### Calculated volume per atom and minimum direct gap of crystals of three elements

The table lists the volume per atom and minimum direct gap of 21 crystals of three elements, calculated with PW91 in VASP.

```
crystal	volume per atom (Å³)	minimum direct gap (eV)
Si3Ge4Sn (P-4m2)	23.921	0.346
MgCdSe2 (R-3m)	22.351	0.776
TaAlO4 (P-4m2)	10.086	2.973
MgTiO3 (R-3)	10.495	3.500
LaAlO3 (P3m1)	13.742	2.521
MgAl2O4 (spinel)	9.701	5.198
Si6GeSn (R3m)	22.558	0.249
MgSc2O4 (spinel)	12.200	3.833
PbZrO3 (Amm2)	14.981	2.912
SrCaO2 (R-3m)	15.790	3.609
CdPb5Te6 (C2/m)	34.202	0.942
BaTiO3 (R3m)	13.475	2.991
InAlN2 (P-4m2)	13.105	1.041
MgSiO3 (R-3)	9.025	5.997
HfTiO4 (P4/nbm)	10.560	2.906
ScTaO4 (P-4m2)	10.805	2.872
CaPtF6 (R-3)	16.150	2.501
ScInN2 (P4/mmm)	12.329	0.676
Sc2GeTe4 (I-4m2)	29.454	0.247
LaTaO4 (P-4m2)	12.765	2.629
SrTiO3 (cubic perovskite)	12.234	2.121
```

With 34.202 Å³, CdPb5Te6 showed the largest volume per atom of all entries. At the other end, the volume per atom of MgSiO3 was 9.025 Å³. When the crystals were compared pairwise, the one with the larger minimum direct gap usually had the smaller volume per atom. For SrCaO2 and SrTiO3, the relation was reversed: SrCaO2 had the larger minimum direct gap (3.609 eV, compared with 2.121 eV), yet its volume per atom (15.790 Å³) was larger than that of SrTiO3 (12.234 Å³). Grouping the crystals showed that the 3 that contain germanium had an average volume per atom of 25.311 Å³, while the remaining ones had an average of 14.111 Å³.